### Table of volume per atom, Young's modulus and maximum zone-centre phonon frequency without LO shift for crystals of three elements

The table lists 9 crystals of three elements. For each one it gives the volume per atom, Young's modulus and maximum zone-centre phonon frequency without LO shift. All values were calculated with SevenNet-0 in SevenNet.

| crystal | structure | volume per atom (Å³) | Young's modulus (GPa) | max. phonon at Γ, no LO shift (cm⁻¹) |
|---|---|---|---|---|
| TaSeO | Cmmm | 16.5 | 132.1 | 507.99 |
| TiVCo2 | Pmm2 | 12.5 | 91.2 | 222.09 |
| YCrO3 | R3c | 11.6 | 167.0 | 655.41 |
| ZrVN2 | P-6m2 | 10.5 | 245.3 | 579.39 |
| Nb2VW3 | Cmmm | 16.4 | 115.5 | 222.25 |
| Ni2BiSb | P-6m2 | 18.6 | 75.8 | 203.38 |
| MnCoB2 | Pmn2_1 | 8.0 | 206.8 | 739.18 |
| CrMo3N4 | P2/m | 9.8 | 350.6 | 615.18 |
| TiSiO4 | C222_1 | 19.5 | 44.2 | 1141.41 |

Compare the Young's modulus and volume per atom columns. Mostly, where the Young's modulus is higher, the volume per atom is smaller. Take TaSeO and TiVCo2. The Young's modulus of TaSeO is higher (132.1 GPa vs. 91.2 GPa), but its volume per atom is larger (16.5 Å³ vs. 12.5 Å³). This goes against the trend. Of all crystals in the table, CrMo3N4 has the highest Young's modulus (350.6 GPa). TiSiO4 has the lowest Young's modulus (44.2 GPa).